Below are 18 point defects in crystals that contain nitrogen with their substitution energy and density of states near the Fermi level. All values come from PBEsol calculations run in VASP.

\begin{tabular}{lrrrr}
\hline
crystal & crystal structure & defect & substitution energy (eV) & DOS within 0.4 eV of the Fermi level (states/eV per atom) \\
\hline
Ti4C3N & Pm-3m & Bi-doped, cell of 32 atoms & 9.09 & 0.275 \\
Ta2NbN3 & P3 & Bi-doped, cell of 36 atoms & 5.27 & 0.137 \\
TiN & rock salt & Se-doped, cell of 32 atoms & 5.22 & 0.416 \\
Ti3CrN4 & P4/mmm & B-doped, cell of 32 atoms & 2.89 & 0.427 \\
ZrN & rock salt & B-doped, cell of 54 atoms & 2.80 & 0.296 \\
Hf2Mo2CN & Cmmm & S-doped, cell of 24 atoms & 2.53 & 0.621 \\
HfNbCN & P3m1 & S-doped, cell of 36 atoms & 2.44 & 0.228 \\
TaNb4N5 & P-6m2 & C-doped, cell of 40 atoms & 1.92 & 0.166 \\
HfNb2CN2 & P-3m1 & Na-doped, cell of 24 atoms & 1.83 & 0.280 \\
Nb2MoN3 & P-6m2 & C-doped, cell of 24 atoms & 0.59 & 0.245 \\
TaMoN2 & P3m1 & C-doped, cell of 32 atoms & 0.54 & 0.291 \\
HfWN2 & P-6m2 & Cr-doped, cell of 36 atoms & 0.35 & 0.240 \\
TaWN2 & P-6m2 & C-doped, cell of 36 atoms & 0.12 & 0.371 \\
ZrTiN2 & P-6m2 & Hf-doped, cell of 36 atoms & -0.14 & 0.290 \\
Ta5NbN6 & Pmm2 & O-doped, cell of 24 atoms & -0.42 & 0.139 \\
Zr5HfN6 & P-1 & Sc-doped, cell of 24 atoms & -0.48 & 0.302 \\
WMoN2 & P3m1 & O-doped, cell of 32 atoms & -0.81 & 0.378 \\
AlInSbN & R3m & Se-doped, cell of 28 atoms & -1.58 & 0.235 \\
\hline
\end{tabular}

S-doped Hf2Mo2CN has the highest density of states near the Fermi level, at 0.621 states/eV per atom. Bi-doped Ta2NbN3 has the lowest, at 0.137 states/eV per atom. We see no clear link between the density of states near the Fermi level and the substitution energy among these crystals. Bi-doped Ta2NbN3 and O-doped Ta5NbN6 are almost equal in density of states near the Fermi level, 0.137 states/eV per atom and 0.139 states/eV per atom, while the substitution energy is 5.27 eV for Bi-doped Ta2NbN3 and -0.42 eV for O-doped Ta5NbN6. The mean density of states near the Fermi level is 0.199 states/eV per atom for the 6 crystals that contain niobium and 0.345 states/eV per atom for all others.

The pure elements serve as the reservoir for added or removed atoms, and all defects are neutral.